The maximum atomic spin moments in this table were calculated for 18 crystals that contain oxygen with PBE. The calculations were run in SIESTA. All structures used here had first been relaxed with PBEsol. The mean atomic mass is taken from the formula of each crystal, not from the calculations.

| crystal | structure | mean atomic mass (u) | max. spin moment of an atom (μB) |
|---|---|---|---|
| MnNi3O4 | P2/m | 36.88 | 4.145 |
| InFeO3 | R32 | 43.73 | 4.046 |
| Sc2FeBiO6 | Cm | 45.07 | 3.934 |
| Li4Fe3CoO8 | R-3m | 23.89 | 3.841 |
| Ba2MnIn2O6 | I4/mmm | 59.57 | 3.708 |
| SrLaFe2O6 | R32 | 43.42 | 2.765 |
| Ba2MnCdO4 | P4/mmm | 63.25 | 2.607 |
| YVO3 | Pnma | 37.57 | 1.735 |
| VFeO4 | Cmmm | 28.46 | 1.453 |
| Sr2NbRuO6 | P4/mbm | 46.52 | 0.836 |
| La2VZnO6 | P4/mmm | 49.01 | 0.776 |
| TiTaO4 | P-4m2 | 48.80 | 0.689 |
| Sr3ZnIrO6 | R-3c | 56.04 | 0.548 |
| Sr2RhO4 | I4/mmm | 48.88 | 0.526 |
| Sr4MgTi3O10 | I4/mmm | 37.69 | 0.505 |
| CaCo4O8 | R-3m | 31.06 | 0.421 |
| HfTiNb2O8 | Pmmm | 45.01 | 0.280 |
| NbRuO4 | P2_1/c | 43.00 | 0.249 |

The maximum atomic spin moment ranges from 0.249 μB for NbRuO4 to 4.145 μB for MnNi3O4. The mean atomic mass does not follow the maximum atomic spin moment in any clear way here. For the 3 crystals in the table that contain manganese, the mean maximum atomic spin moment comes to 3.487 μB. The remaining crystals have a mean of 1.507 μB.